Point defects in crystals that contain copper: change in volume per atom and density of states near the Fermi level

The table lists 11 point defects in crystals that contain copper. For each one it gives the change in volume per atom and density of states near the Fermi level. All values were calculated with PBEsol in Quantum ESPRESSO 7.5.

| crystal | crystal structure | defect | change in volume (%) | DOS within 0.4 eV of the Fermi level (states/eV per atom) |
|---|---|---|---|---|
| Cu2Sb | P4/nmm | Zn-doped, cell of 24 atoms | 1.419 | 0.29 |
| Al4CuAu | Cmme | 12.5% Cd | 2.886 | 0.38 |
| SrCuP | P6_3/mmc | 12.5% Ni | -0.527 | 0.21 |
| Cu5Pt | P-3m1 | 5% Fe | 0.278 | 0.47 |
| Al4Cu | I4/mmm | 25% Ge | 3.042 | 0.39 |
| ZnCu | CsCl type | 25% Fe | -1.715 | 0.34 |
| Cu | fcc | Zn-doped, cell of 27 atoms | 0.559 | 0.31 |
| Zn4Ni3Cu | I4/mmm | 16.7% Ag, +1.6% biaxial strain in the (001) plane | 3.208 | 0.41 |
| CuO | zinc blende | 12.5% N | -0.942 | 0.98 |
| AlCoCu | half-Heusler | 12.5% Zn | 0.029 | 1.16 |
| Ti2AlCu | P4/mmm | 25% Pb | 3.371 | 1.00 |

Knowing the change in volume per atom of a crystal in this table does not help you guess its density of states near the Fermi level. 4 crystals in the table contain aluminium. Their mean density of states near the Fermi level is 0.73 states/eV per atom. For the others, the mean is 0.43 states/eV per atom.